### A table of crystals that contain lithium with their volume per atom and density

For this exercise, the volume per atom and density of 15 crystals that contain lithium were calculated with PBE, using VASP, and collected in the table below. We obtained the mean atomic mass from the formula of each crystal, not from the calculations.

\begin{tabular}{lrrrr}
\hline
crystal & structure & volume per atom (Å³) & mean atomic mass (u) & density (g/cm³) \\
\hline
KLiBr2 & R-3m & 28.57 & 51.46 & 2.99 \\
Li3ZrO & P4/nmm & 15.69 & 25.61 & 2.71 \\
LiBiCl6 & Fm-3m & 34.27 & 53.58 & 2.60 \\
LiSi2 & I4/mmm & 14.87 & 21.04 & 2.35 \\
LiF & C222 & 9.28 & 12.97 & 2.32 \\
LiMnCl3 & cubic perovskite & 24.88 & 33.65 & 2.25 \\
LiF & Pc & 10.30 & 12.97 & 2.09 \\
LiF & Imm2 & 10.80 & 12.97 & 1.99 \\
LiCl & Immm & 18.58 & 21.20 & 1.89 \\
CsLi2 & P-6m2 & 45.26 & 48.93 & 1.79 \\
LiBe4 & P-43m & 10.94 & 8.60 & 1.30 \\
Li3F & P-62m & 15.19 & 9.95 & 1.09 \\
K2Li2C & P6/mmm & 33.19 & 20.82 & 1.04 \\
Li7Si & Im-3m & 16.23 & 9.58 & 0.98 \\
Li3H2 & I4/mmm & 9.87 & 4.57 & 0.77 \\
\hline
\end{tabular}

The table showed a tendency for the mean atomic mass to be higher in crystals whose volume per atom was larger. One exception was LiBe4. Its volume per atom of 10.94 Å³ was larger than the 9.28 Å³ of LiF (C222), but its mean atomic mass of 8.60 u was lower than the 12.97 u of LiF (C222).

We also recorded an exception for K2Li2C against Li3ZrO. With volume per atom values of 33.19 Å³ and 15.69 Å³, K2Li2C was the one with the larger volume per atom, but its mean atomic mass (20.82 u) was lower than that of Li3ZrO (25.61 u). For the 4 entries that contain fluorine, the mean volume per atom came to 11.39 Å³, whereas the other entries gave 22.94 Å³.